Listed here are 7 crystals that contain oxygen together with their maximum atomic spin moment, degree of spin polarisation near the Fermi level and density of states near the Fermi level. The calculations used r2SCAN as implemented in the unnamed plane-wave code. Geometries come from a prior relaxation with LDA. The column of mean atomic mass is taken from the formulas alone.

| crystal | structure | mean atomic mass (u) | max. spin moment of an atom (μB) | degree of spin polarisation (%) | DOS within 0.2 eV of the Fermi level (states/eV per atom) |
|---|---|---|---|---|---|
| Cr2SeO | P-4m2 | 49.74 | 2.34 | 5 | 0.11 |
| BaCaRu2O6 | Imm2 | 47.55 | 1.07 | 99 | 0.25 |
| TiVO3 | R3c | 29.36 | 1.65 | 24 | 0.36 |
| BiFeO3 | R3c | 62.56 | 3.41 | 46 | 0.38 |
| Mn2SeO | I-4m2 | 51.21 | 3.26 | 31 | 0.42 |
| TiAlO3 | R3c | 24.57 | 0.70 | 100 | 0.50 |
| TiGaO3 | R3c | 33.12 | 0.69 | 100 | 0.53 |

Maximum atomic spin moment ranges from 0.69 μB for TiGaO3 up to 3.41 μB for BiFeO3. As a rule, the entries with a higher mean atomic mass are also those with a larger maximum atomic spin moment. Compare BaCaRu2O6 with TiVO3. BaCaRu2O6 has the higher mean atomic mass, 47.55 u against 29.36 u, and still its maximum atomic spin moment of 1.07 μB is smaller than the 1.65 μB of TiVO3. A mean maximum atomic spin moment of 1.01 μB holds for the 3 crystals that contain titanium, against 2.52 μB for the rest.